## The electron affinity, minimum direct gap, surface energy and mean nearest-neighbour distance of films that contain gallium

For 9 films that contain gallium, the electron affinity, minimum direct gap, surface energy and mean nearest-neighbour distance were calculated with r2SCAN using VASP, and the results are gathered in the following table.

```
crystal          crystal structure    film  electron affinity (eV)  minimum direct gap (eV)  surface energy (J/m²)  mean nearest-neighbour distance (Å)
AgGaS2(110)                  I-42d  10.0 Å                    4.09                      2.1                    0.5                                2.307
Al3Ga2P5(010)                   Cm   5.8 Å                    5.03                      0.9                    1.1                                2.333
AlGaInP3(010)                   Cm   5.9 Å                    4.79                      1.1                    0.9                                2.366
Ga3As2P(010)                  Imm2  11.8 Å                    4.00                      1.7                    0.7                                2.384
Ga3AlAs4(11-20)               P3m1   4.0 Å                    3.67                      2.2                    0.6                                2.389
GaAs(110)              zinc blende  18.4 Å                    3.98                      1.2                    0.7                                2.443
AlGaSbAs(11-20)               P3m1   8.4 Å                    3.93                      1.7                    0.6                                2.480
GaIn2SbAs2(010)               Imm2   6.4 Å                    4.21                      1.0                    0.6                                2.569
GaSb(10-10)               wurtzite   3.7 Å                    3.68                      1.8                    0.4                                2.620
```

Of all the crystals listed, Al3Ga2P5(010) shows the highest surface energy (1.1 J/m²), while the lowest surface energy belongs to GaSb(10-10) (0.4 J/m²). As a rough tendency, rather than a strict rule, the surface energy is lower for those crystals whose minimum direct gap is larger. An exception can be seen in Ga3As2P(010) compared with GaIn2SbAs2(010), since Ga3As2P(010) has a larger minimum direct gap (1.7 eV as opposed to 1.0 eV) but a higher surface energy (0.7 J/m² as opposed to 0.6 J/m²).